Crystals that contain manganese: calculated maximum atomic spin moments

For 9 crystals that contain manganese, the maximum atomic spin moments listed in the table are results of calculations carried out with FLEUR MaX-R8.1 at the PBE level. All crystals were first relaxed at the PBEsol level, and these structures were then used throughout. Mean atomic masses are included for reference and follow from the formulas rather than from any calculation.

```
crystal             mean atomic mass (u)  max. spin moment of an atom (μB)
MnPd (C2/m)                         80.7                              3.56
VMn2Si (Heusler)                    47.2                              0.56
MnCrAsP (P3m1)                      53.2                              2.08
Mn6ZnAgN2 (P4/mmm)                  53.1                              3.02
MnNi3 (Cu3Au type)                  57.8                              3.04
Mn2Al4CoAu (Pmmm)                   59.2                              2.34
Mn3Fe3GeSn (P-6m2)                  65.5                              1.81
MnFePdPt (Pmmm)                    103.1                              3.44
MnPt (P4/mmm)                      125.0                              3.42
```

In most of these crystals a larger maximum atomic spin moment is matched by a higher mean atomic mass, although this holds as a tendency rather than a rule. One departure from the trend concerns Mn6ZnAgN2 and Mn3Fe3GeSn. Although the maximum atomic spin moment of Mn6ZnAgN2 is larger, at 3.02 μB compared with 1.81 μB, its mean atomic mass is lower, 53.1 u against 65.5 u. A similar exception appears for MnPd and MnPt. Here MnPd shows the larger maximum atomic spin moment (3.56 μB versus 3.42 μB), and yet the mean atomic mass of MnPd, 80.7 u, is lower than the 125.0 u obtained for MnPt. At one end of the range of maximum atomic spin moments stands MnPd with 3.56 μB, at the other VMn2Si with 0.56 μB.